Here we look at 15 crystals of space group P2. For each one, the table gives the formation energy and transverse speed of sound, calculated with MACE-MPA-0+D3(BJ) using MACE.

```
crystal     formation energy (eV/atom)  transverse speed of sound (km/s)
HfSi2SnO8                        −2.71                             3.563
K5NaSb2O8                        −1.80                             2.638
ScTa2InO8                        −2.98                             3.013
LuYTa2O8                         −3.50                             2.698
In8As5P3                         −0.18                             2.123
K3Na3Sb2O8                       −1.81                             2.277
Al8As5P3                         −0.48                             3.410
Y2TaSbO8                         −3.06                             3.143
LuScTa2O8                        −3.46                             2.769
La2TaNbO8                        −3.39                             2.913
Hf2TiSnO8                        −3.11                             2.620
TaNbAl2O8                        −3.04                             3.797
Y2TaNbO8                         −3.40                             3.176
Sc2TaNbO8                        −3.32                             3.402
YScTa2O8                         −3.43                             2.239
```

In this table, the transverse speed of sound and the formation energy do not seem to be related in any clear way. For Al8As5P3 the transverse speed of sound is 3.410 km/s, and for Sc2TaNbO8 it is 3.402 km/s, which is very close. The formation energy of the two is not close at all: −0.48 eV/atom compared with −3.32 eV/atom.